# Results for crystals of space group P6/mmm that contain boron: maximum zone-centre phonon frequency without LO shift and elastic constant C13

The values of maximum zone-centre phonon frequency without LO shift and elastic constant C13 shown here for 9 crystals of space group P6/mmm that contain boron were obtained from calculations with PET-OMat-S, run in UPET 0.3.1.

```
crystal  max. phonon at Γ, no LO shift (cm⁻¹)  C13 (GPa)
YB2                                    608.82      73.59
AgPt3B                                 611.87      99.33
YPt4B                                  626.60     126.64
WB2                                    812.71     226.61
FeB2                                   825.77      93.83
Mg2CrB6                                831.45      49.22
Mg2MoB6                                835.75      68.92
MoB2                                   855.15     214.93
VB2                                    911.83     117.25
```

The elastic constant C13 and the maximum zone-centre phonon frequency without LO shift vary largely independently of one another across the table. The highest elastic constant C13 in the table belongs to WB2 (226.61 GPa), the lowest to Mg2CrB6 (49.22 GPa).